A look at minimum direct gaps in crystals of two elements

For 12 crystals of two elements, the minimum direct gaps listed here come from calculations with LDA, carried out in CP2K. These calculations started from structures already relaxed with rev-vdW-DF2. One column stands apart: the mean atomic mass is read off the formula, not obtained from the calculations.

```
crystal	structure	mean atomic mass (u)	minimum direct gap (eV)
BN	P-6m2	12.41	4.257
BN	P6_3/mmc	12.41	3.401
MoO3	Pnma	35.99	2.564
GeO	Cmc2_1	44.31	2.146
MgBr2	CdI2 type	61.37	3.890
SnO	Cmce	67.35	1.536
Y2Se3	Pnma	82.95	0.253
SnSe	Pnma	98.84	0.605
PbO	Cmce	111.60	1.665
MoTe2	P6_3/mmc	117.05	1.034
MoTe2	R3m	117.05	1.080
Tl4O3	P2_1/m	123.65	0.806
```

At one end of the range stands BN (P-6m2), whose minimum direct gap of 4.257 eV is the largest here. At the other end is Y2Se3, with 0.253 eV. There is a general trend linking the two properties. Crystals whose mean atomic mass is higher mostly have a minimum direct gap that is smaller. The trend does not always hold. MoTe2 (R3m) has a higher mean atomic mass than Y2Se3 (117.05 u against 82.95 u), yet its minimum direct gap is larger: 1.080 eV compared with 0.253 eV. The same kind of departure appears for MgBr2 and MoO3. Here MgBr2 is the crystal with the higher mean atomic mass, at 61.37 u rather than 35.99 u, but its minimum direct gap, 3.890 eV, is larger than the 2.564 eV of MoO3.